# Calculated volume per atom, effective electron mass, band gap and density of crystals of space group I-42m

For 12 crystals of space group I-42m, the table gives the volume per atom, effective electron mass, band gap and density as calculated with PBE. The calculations were run in SIESTA.

| crystal | volume per atom (Å³) | electron mass (mₑ) | band gap (eV) | density (g/cm³) |
|---|---|---|---|---|
| Rb3NbSe4 | 46.366 | 1.096 | 2.039 | 3.0 |
| Li3PSe4 | 23.790 | 1.044 | 1.851 | 3.2 |
| Al4As3P | 23.114 | 0.311 | 1.443 | 3.3 |
| ZnAg2GeS4 | 22.605 | 0.114 | 0.463 | 4.4 |
| ZnAg2SiS4 | 21.719 | 0.190 | 1.189 | 4.2 |
| Mg2GaCuS4 | 21.491 | 0.214 | 1.578 | 3.0 |
| Li3PS4 | 20.049 | 1.136 | 2.780 | 1.9 |
| BaZr2PbO6 | 14.797 | 0.472 | 3.261 | 7.0 |
| BaCaZr2O6 | 14.225 | 0.985 | 3.602 | 5.3 |
| RbScTi2O6 | 11.574 | 1.328 | 1.882 | 4.6 |
| LaAl2BiO6 | 11.166 | 0.297 | 2.429 | 7.4 |
| LaScAl2O6 | 10.479 | 1.369 | 3.037 | 5.3 |

In this table, a larger volume per atom mostly goes along with a lower density. Li3PS4 and Al4As3P are one counterexample. The volume per atom of Al4As3P (23.114 Å³) is larger than that of Li3PS4 (20.049 Å³), but the density of Al4As3P (3.3 g/cm³) is higher than that of Li3PS4 (1.9 g/cm³). Density depends on the mean atomic mass and the volume per atom, and for Al4As3P the first of these decides the outcome. Its atoms weigh 45.46 u on average, compared with 22.50 u for Li3PS4, which makes Al4As3P the denser crystal despite its larger volume per atom. The 5 crystals that contain oxygen have a mean volume per atom of 12.448 Å³, against 25.591 Å³ for the rest. At 46.366 Å³, the volume per atom of Rb3NbSe4 is the largest in this set, while LaScAl2O6 has the smallest volume per atom, 10.479 Å³. Calculations with PBE generally give band gaps that are smaller than the measured ones.